## Crystals of space group Pm: estimated Vickers hardness and lattice parameter b

Below are 9 crystals of space group Pm with their estimated Vickers hardness and lattice parameter b. All values are calculated: PET-MAD-S 1.6+D3(BJ), run in UPET 0.3.1.

| crystal | estimated Vickers hardness (GPa) | b (Å) |
|---|---|---|
| In3SbAsP | 3.7 | 4.3358 |
| In10SbAsP8 | 4.2 | 4.2007 |
| Al2In2SbAs2P | 4.6 | 4.1796 |
| In4AsP3 | 4.3 | 4.1794 |
| Ga2In2SbAsP2 | 5.0 | 4.1310 |
| Al10SbAsP8 | 6.6 | 3.9007 |
| Al4AsP3 | 7.0 | 3.8862 |
| Ga4AsP3 | 7.3 | 3.8593 |
| Si4GeSnN8 | 13.7 | 3.0048 |

The estimated Vickers hardness and the lattice parameter b tend to move in opposite directions here. Al2In2SbAs2P and In4AsP3 go against this. Al2In2SbAs2P has the higher estimated Vickers hardness (4.6 GPa against 4.3 GPa), yet its lattice parameter b is larger: 4.1796 Å against 4.1794 Å. Al4AsP3 7.0 GPa, Ga4AsP3 7.3 GPa, In4AsP3 4.3 GPa: one element moves down the periodic table, and the estimated Vickers hardness goes up and down.